## Computed mean nearest-neighbour distance, band gap and ionisation energy in films that contain phosphorus

The following table gives the mean nearest-neighbour distance, band gap and ionisation energy of 10 films that contain phosphorus. Every value in it was calculated with PBE in GPAW 26.7.0.

| crystal | crystal structure | film | mean nearest-neighbour distance (Å) | band gap (eV) | ionisation energy (eV) |
|---|---|---|---|---|---|
| AlP(110) | zinc blende | 7.7 Å | 2.3487 | 1.43 | 5.8 |
| In2AsP(11-20) | P3m1 | 6.4 Å | 2.5806 | 1.17 | 5.3 |
| Al2PN(11-20) | R3m | 3.5 Å | 1.9385 | 2.62 | 5.9 |
| In3As2P(11-20) | P3m1 | 6.5 Å | 2.6117 | 0.59 | 5.0 |
| AlGa2AsP2(11-20) | P3m1 | 7.8 Å | 2.3862 | 1.26 | 5.4 |
| BP(10-10) | wurtzite | 13.9 Å | 1.9310 | 0.50 | 5.0 |
| Ga2AsP(11-20) | R3m | 11.8 Å | 2.4105 | 1.09 | 5.1 |
| LiP5(100) | Pna2_1 | 5.3 Å | 2.2741 | 0.66 | 4.6 |
| CaCd2P2(11-20) | P-3m1 | 6.5 Å | 2.6692 | 0.47 | 4.5 |
| GaAlP2(11-20) | P3m1 | 5.8 Å | 2.3560 | 1.18 | 5.7 |

Of the crystals in the table, Al2PN(11-20) has the highest ionisation energy (5.9 eV) and CaCd2P2(11-20) the lowest (4.5 eV). Broadly, I see band gap and ionisation energy rising and falling together here, in the sense that a larger band gap tends to come with a higher ionisation energy. Not every pair fits. For LiP5(100) and BP(10-10) the band gap is 0.66 eV and 0.50 eV, the ionisation energy 4.6 eV and 5.0 eV, so LiP5(100) has the lower ionisation energy in spite of its larger band gap.